All values in the table were calculated with LDA using CP2K. They cover the formation energy, mean nearest-neighbour distance and density of 8 crystals that contain tellurium.

```
crystal             formation energy (eV/atom)  mean nearest-neighbour distance (Å)  density (g/cm³)
ZrSnTe2S2 (P3m1)                        -0.780                                 2.67             5.76
Mg3Zn5Te2Se6 (P1)                       -0.755                                 2.48             4.74
Zn5Te2S3 (R3m)                          -0.658                                 2.38             5.12
Sc6TiTe2 (P-62m)                        -0.614                                 2.83             4.89
BiAsTeSe2 (R3m)                         -0.196                                 2.83             7.22
Ge2Sb4Te5S3 (Pm)                        -0.136                                 2.75             6.05
InGe2SbTe5 (P-3m1)                      -0.126                                 2.89             6.64
BiSbTe3 (Cm)                            -0.095                                 2.92             7.45
```

Across the table, mean nearest-neighbour distance and formation energy largely rise together. ZrSnTe2S2 has a larger mean nearest-neighbour distance than Zn5Te2S3, 2.67 Å against 2.38 Å, but a lower formation energy, -0.780 eV/atom against -0.658 eV/atom. This runs against the trend. BiSbTe3 marks the upper end of the mean nearest-neighbour distance range with 2.92 Å, and Zn5Te2S3 the lower end with 2.38 Å. Calculations of this kind say nothing about synthesisability. Some of the crystals listed are known only on paper.